# Table of maximum shift of a host atom and outward shift of the neighbours for point defects in crystals that contain nitrogen

Calculations with MACE-MPA-0 in MACE yield the maximum shift of a host atom and outward shift of the neighbours of 8 point defects in crystals that contain nitrogen, which the table collects.

```
crystal     crystal structure                                               defect  max. shift of a host atom (Å)  mean outward shift of neighbours (Å)
GaInN2                  P-4m2                  Ga-on-In antisite, cell of 32 atoms                           0.16                                  −0.2
NbV2N3                  P-6m2   N vacancy (next to 3 Nb and 3 V), cell of 23 atoms                           0.11                                   0.0
Sc2InN3                 P-3m1                         In vacancy, cell of 23 atoms                           0.11                                   0.1
Sc3Al2InN6                 C2    Sc-on-Al antisite (site 2 of 2), cell of 36 atoms                           0.09                                   0.1
Zr2Ti2CN3                 R3m  N vacancy (next to 3 Ti and 3 Zr), cell of 31 atoms                           0.09                                   0.1
Sc7AlN8                  Cmmm    Al-on-Sc antisite (site 3 of 3), cell of 32 atoms                           0.08                                  −0.1
ScInN2                   P2/m    Sc-on-In antisite (site 2 of 2), cell of 24 atoms                           0.04                                   0.0
TaNb3N4                  Pmm2  N vacancy (next to 5 Nb and 1 Ta), cell of 31 atoms                           0.01                                   0.0
```

The maximum shift of a host atom ranges from 0.01 Å for the N vacancy in TaNb3N4 to 0.16 Å for the Ga-on-In antisite in GaInN2. The outward shift of the neighbours does not follow the maximum shift of a host atom in any recognisable way within this table.